For 16 crystals that contain titanium we calculated the mean nearest-neighbour distance, density of states near the Fermi level and density with SCAN, using VASP, and the results are collected in the following table.

```
crystal           structure  mean nearest-neighbour distance (Å)  DOS within 0.2 eV of the Fermi level (states/eV per atom)  density (g/cm³)
TiGa                 P4/nmm                               2.8171                                                      0.864            6.080
TiRu2W               P4/mmm                               2.6289                                                      0.622           12.545
TiAu                 P4/nmm                               2.7014                                                      0.504           12.319
HfTiSi2                Pmmm                               2.6711                                                      0.466            7.388
TiMoSi2                Pmmm                               2.5512                                                      0.437            5.840
LaTiO3     cubic perovskite                               2.1300                                                      0.405            6.402
TiWSi2                P-6m2                               2.5713                                                      0.395            8.146
TiAl5Co              P4/mmm                               2.5056                                                      0.360            3.842
HfTiCrN3               I4mm                               2.0614                                                      0.320            8.786
Ti4AlInC2             P-6m2                               2.3189                                                      0.297            5.157
Ti2W3N5               P-6m2                               2.1478                                                      0.270           12.001
TiNbPb2O6            P4/mmm                               2.1376                                                      0.250            8.469
Ba2TiNbO6            P4/mmm                               2.1793                                                      0.206            6.403
Sr2TiNbO6            P4/mmm                               2.1317                                                      0.196            5.450
Ca2TiNbO6            P4/mmm                               2.0952                                                      0.192            4.342
TiB2                 P6/mmm                               1.9540                                                      0.126            4.525
```

The density of states near the Fermi level spans from 0.126 states/eV per atom for TiB2 to 0.864 states/eV per atom for TiGa. Crystals with a higher density of states near the Fermi level mostly have a larger mean nearest-neighbour distance as well. The tendency does not hold everywhere. Compare LaTiO3 and Ti4AlInC2: the density of states near the Fermi level is 0.405 states/eV per atom for LaTiO3 and 0.297 states/eV per atom for Ti4AlInC2, while the mean nearest-neighbour distance is 2.1300 Å for LaTiO3 and 2.3189 Å for Ti4AlInC2, so the mean nearest-neighbour distance of LaTiO3 is smaller. Replacing one element by heavier members of its group, Ca2TiNbO6 0.192 states/eV per atom, Sr2TiNbO6 0.196 states/eV per atom, Ba2TiNbO6 0.206 states/eV per atom, raises the density of states near the Fermi level each time. Taking only the 4 crystals that contain niobium, we get a mean density of states near the Fermi level of 0.211 states/eV per atom. The other crystals give 0.422 states/eV per atom.